### Computed electron affinity, band gap and ionisation energy for single layers

The table below lists the calculated electron affinity, band gap and ionisation energy of 11 single layers. All values were obtained with SCAN in VASP. Before these calculations, the structures had been relaxed with PBE.

```
crystal     electron affinity (eV)  band gap (eV)  ionisation energy (eV)
WMoTe4                        3.72           1.17                     4.9
AsN                           3.18           2.14                     5.3
Sb2TeSe2                      4.88           0.87                     5.7
PtSnSe4                       4.65           1.14                     5.8
Hf2TiSe3S3                    5.40           0.53                     5.9
Al2SeS                        3.91           2.37                     6.3
Hf3SeS5                       5.10           1.36                     6.5
CdSiCl6                       3.68           4.30                     8.0
MgHgCl4                       5.10           2.92                     8.0
CdGeCl6                       5.24           2.90                     8.1
CdSnCl6                       4.97           3.41                     8.4
```

In general, the ionisation energy is higher where the band gap is larger, although the trend is not strict. The trend does not hold for WMoTe4 and Hf2TiSe3S3. Although the band gap of WMoTe4, 1.17 eV, is larger than that of Hf2TiSe3S3, 0.53 eV, its ionisation energy is lower, at 4.9 eV against 5.9 eV. The same kind of exception also appears for AsN and PtSnSe4, where the larger band gap belongs to AsN (2.14 eV against 1.14 eV) and yet the ionisation energy of AsN is lower, at 5.3 eV compared with 5.8 eV for PtSnSe4. The values of the ionisation energy span from 4.9 eV, found for WMoTe4, to 8.4 eV, found for CdSnCl6.